For 11 crystals that contain tantalum, the densities of states near the Fermi level were computed with VASP using PBEsol. The values are collected in the table below. The structures used here are those obtained from a preceding relaxation with LDA. As for the mean atomic mass, it follows from the formula alone and is not a product of the calculations.

| crystal | DOS within 0.2 eV of the Fermi level (states/eV per atom) | mean atomic mass (u) |
|---|---|---|
| Ta6AlAg (Pm-3) | 1.36 | 152.57 |
| Hf2Ta3 (C2/m) | 1.30 | 179.97 |
| TaW (Cmmm) | 0.68 | 182.39 |
| Ta2GeSnC2 (P3m1) | 0.52 | 96.21 |
| TaNbC2 (P-6m2) | 0.41 | 74.47 |
| TaW3 (Fm-3m) | 0.38 | 183.12 |
| TaSi2 (P6_222) | 0.36 | 79.04 |
| SrTaNb2O6 (Amm2) | 0.33 | 55.04 |
| TaNbC2 (P4/mmm) | 0.33 | 74.47 |
| BaTaNb2O6 (Amm2) | 0.32 | 60.01 |
| TaNbAl6 (C2/m) | 0.13 | 54.47 |

A higher density of states near the Fermi level generally goes along with a higher mean atomic mass in this table. Counter to this trend, the density of states near the Fermi level of Ta6AlAg (1.36 states/eV per atom) is higher than that of TaW3 (0.38 states/eV per atom), and yet the mean atomic mass of Ta6AlAg (152.57 u) is lower than that of TaW3 (183.12 u).